**Calculated volume per atom and density of crystals that contain iridium**

This table collects LDA results for the volume per atom and density of 15 crystals that contain iridium. I performed the calculations with SIESTA 5.4.2. The column of mean atomic masses reflects only the composition given by each formula, not the calculations.

\begin{tabular}{lrrrr}
\hline
crystal & structure & mean atomic mass (u) & volume per atom (Å³) & density (g/cm³) \\
\hline
TaCuIr2 & P4/mmm & 157 & 13.84 & 18.87 \\
IrMo & Pmma & 144 & 14.30 & 16.73 \\
PtIrSi2 & Pmn2\_1 & 111 & 14.21 & 12.95 \\
PtIrSi2 & P2\_1/m & 111 & 14.35 & 12.83 \\
InIrBi & half-Heusler & 172 & 22.59 & 12.64 \\
Nb3Ir & Pm-3n & 118 & 16.42 & 11.91 \\
CoNiPt2Ir4Si8 & Cm & 94 & 13.57 & 11.48 \\
NiPtIr2Si4 & Pm & 94 & 13.68 & 11.39 \\
Ni2Ir2SiGe3 & Pm & 93 & 13.97 & 11.11 \\
NiPdIr2Si2Ge2 & Pm & 94 & 14.19 & 10.99 \\
BaIr2B2 & I4/mmm & 109 & 16.88 & 10.69 \\
Ni3IrSi3Ge & Pm & 66 & 12.57 & 8.67 \\
Ni3IrSi4 & Pm & 60 & 12.22 & 8.16 \\
Co2IrSi6 & Immm & 53 & 13.18 & 6.70 \\
Al4CuIr & Pmmn & 61 & 16.08 & 6.26 \\
\hline
\end{tabular}

TaCuIr2 shows the highest density in the table, 18.87 g/cm³, while Al4CuIr shows the lowest, 6.26 g/cm³. In general, the density is higher where the mean atomic mass is higher, although the trend is not strict. An exception is found for InIrBi and IrMo: the mean atomic mass of InIrBi is higher (172 u against 144 u), yet its density is lower (12.64 g/cm³ against 16.73 g/cm³). The atoms of InIrBi occupy more room than those of IrMo (22.59 Å³ against 14.30 Å³ per atom). Because density is the mean atomic mass divided by the volume per atom, this is why InIrBi is less dense, in spite of its heavier atoms.